## Computed values of effective electron mass and minimum direct gap for crystals that contain oxygen

The following table contains effective electron mass and minimum direct gap for 13 crystals that contain oxygen. The values were calculated with SIESTA at the LDA level. All crystal structures had first been relaxed with r2SCAN before the values were calculated. No calculation is required for the mean atomic mass, which is determined by the formula.

| crystal | structure | mean atomic mass (u) | electron mass (mₑ) | minimum direct gap (eV) |
|---|---|---|---|---|
| Sr2Ca2BiSbO | I4mm | 86 | 0.17 | 1.0 |
| WMoO6 | P4cc | 47 | 0.22 | 0.7 |
| AlGaIn2O6 | Cm | 42 | 0.23 | 1.9 |
| ScTaSn2O6 | P4/mmm | 56 | 0.24 | 1.6 |
| TiSnPb2O6 | Fm-3m | 68 | 0.29 | 2.5 |
| Zn2SiO4 | Pbam | 32 | 0.29 | 2.6 |
| RbBiO2 | R-3m | 82 | 0.33 | 1.6 |
| Al3InO6 | Cm | 29 | 0.35 | 3.4 |
| Ba2ZrSnO6 | Fm-3m | 58 | 0.45 | 3.9 |
| BaZrO3 | cubic perovskite | 55 | 0.47 | 3.3 |
| CaZr2PbO6 | Pmm2 | 53 | 0.93 | 3.2 |
| TiSnO4 | Pnc2 | 38 | 1.18 | 2.8 |
| Sr2HfTiO6 | Amm2 | 50 | 2.45 | 3.0 |

Among the crystals listed, Sr2HfTiO6 has the largest effective electron mass, at 2.45 mₑ, and Sr2Ca2BiSbO the smallest, at 0.17 mₑ. The minimum direct gap is mostly larger where the effective electron mass is larger.

This tendency is not followed by TiSnO4 and Al3InO6. Although TiSnO4 has the larger effective electron mass (1.18 mₑ against 0.35 mₑ), its minimum direct gap is smaller (2.8 eV against 3.4 eV). For Sr2HfTiO6 relative to Ba2ZrSnO6, too, the tendency is not observed. With 2.45 mₑ against 0.45 mₑ, the effective electron mass of Sr2HfTiO6 is larger, whereas its minimum direct gap of 3.0 eV is smaller than the value of 3.9 eV found for Ba2ZrSnO6. The 3 crystals that contain titanium have a mean effective electron mass of 1.31 mₑ, the others one of 0.37 mₑ.